We run PBE calculations in CP2K 2026.2 on 7 films with (001) faces that contain arsenic and collect their density of states near the Fermi level and work function in the table below. Before these calculations, we relax the crystal structures with a different method, PBEsol.

```
crystal          crystal structure                     film  DOS within 0.2 eV of the Fermi level (states/eV per atom)  work function (eV)
Co2Ni3As10(001)                  –   9 Å, Co at the surface                                                       0.55                4.47
LuNi4As2(001)             P4_2/mnm                    9.3 Å                                                       0.79                4.19
Ni3Pd2As10(001)                  –   9 Å, Pd at the surface                                                       0.50                4.57
ZrNi4As2(001)             P4_2/mnm                    9.3 Å                                                       0.82                4.36
Mn2AgPdAs2(001)              P-4m2                   19.5 Å                                                       0.42                4.06
NiAs2(001)                       –   9 Å, Ni at the surface                                                       0.49                4.59
Co4AsP3(001)                     –  11 Å, As at the surface                                                       0.46                4.74
```

Knowing the work function of a crystal here tells us little about its density of states near the Fermi level. ZrNi4As2(001) has the highest density of states near the Fermi level in the table, 0.82 states/eV per atom, and Mn2AgPdAs2(001) has the lowest, 0.42 states/eV per atom.